**Computed mean nearest-neighbour distance and band gap for a set of single layers**

Calculations with vdW-DF in SIESTA 5.4.2 supply the mean nearest-neighbour distance and band gap of the 7 single layers shown below.

\begin{tabular}{lrr}
\hline
crystal & mean nearest-neighbour distance (Å) & band gap (eV) \\
\hline
BiSbTe2Se & 3.04 & 0.8 \\
GaSbTe2Se & 2.68 & 0.6 \\
HfW2Se3S3 & 2.54 & 0.4 \\
ZrW2Se3S3 & 2.54 & 0.3 \\
W2MoSe3S3 & 2.50 & 1.4 \\
IrO2 & 2.05 & 0.0 \\
MoO3 & 1.79 & 1.8 \\
\hline
\end{tabular}

The band gap ranges from 0.0 eV for IrO2 to 1.8 eV for MoO3. The mean nearest-neighbour distance and the band gap do not appear to be related in any systematic way here. With respect to mean nearest-neighbour distance, ZrW2Se3S3 and W2MoSe3S3 are almost alike, at 2.54 Å and 2.50 Å. With respect to band gap, they are not: 0.3 eV against 1.4 eV.